# Calculated distance to the site's neighbours, substitution energy and density of states near the Fermi level for point defects in crystals that contain tin

Here we look at 11 point defects in crystals that contain tin. For each one, the table gives the distance to the site's neighbours, substitution energy and density of states near the Fermi level, calculated with PBEsol using the unnamed plane-wave code.

```
crystal     crystal structure                      defect  mean distance to neighbours (Å)  substitution energy (eV)  DOS within 0.4 eV of the Fermi level (states/eV per atom)
Cd2SnSeS2                I4mm  Ag-doped, cell of 30 atoms                           2.7517                       0.5                                                      0.176
AgPd2Sn                P4/mmm  Au-doped, cell of 32 atoms                           2.8446                       0.6                                                      0.492
AuSn4                    C2/c  Sb-doped, cell of 30 atoms                           2.9701                       0.2                                                      0.417
AuSn                NiAs type  Pd-doped, cell of 32 atoms                           2.7734                      -0.7                                                      0.339
Ir5Sn7                   I4mm  Ru-doped, cell of 36 atoms                           2.7205                       0.3                                                      0.412
Ba5Sn3                 I4/mcm  As-doped, cell of 32 atoms                           3.5553                      -0.6                                                      0.624
Pd9Sn2Bi               P4/mmm  Pb-doped, cell of 24 atoms                           2.8444                       1.0                                                      0.348
Fe3Sn                P6_3/mmc  Bi-doped, cell of 24 atoms                           2.7537                       1.4                                                      0.756
GeSn                    P-3m1  Sb-doped, cell of 36 atoms                           2.7834                       0.3                                                      0.268
Si3Sn2                   R-3m   P-doped, cell of 30 atoms                           2.4771                      -0.4                                                      0.166
Si3GeSn2C4                R3m   P-doped, cell of 30 atoms                           2.3736                      -0.6                                                      0.156
```

There is a tendency in the table: where the distance to the site's neighbours is larger, the density of states near the Fermi level is usually higher as well. It is a tendency, not a strict law, so some crystals may not follow it. One exception is given by Sb-doped AuSn4 and Bi-doped Fe3Sn, with values of distance to the site's neighbours of 2.9701 Å and 2.7537 Å and values of density of states near the Fermi level of 0.417 states/eV per atom and 0.756 states/eV per atom. Here the crystal with the larger distance to the site's neighbours, Sb-doped AuSn4, has the lower density of states near the Fermi level. Let us look at one more case that does not follow the pattern. For Sb-doped GeSn the distance to the site's neighbours is 2.7834 Å and for Ru-doped Ir5Sn7 it is 2.7205 Å, so Sb-doped GeSn has the larger distance to the site's neighbours. Even so, its density of states near the Fermi level of 0.268 states/eV per atom is lower than the value of 0.412 states/eV per atom for Ru-doped Ir5Sn7. Among these crystals, the density of states near the Fermi level is highest for Bi-doped Fe3Sn, where it reaches 0.756 states/eV per atom. It is lowest for P-doped Si3GeSn2C4, at 0.156 states/eV per atom. Each defect is neutral, and its energy is counted for atoms exchanged with the pure elements.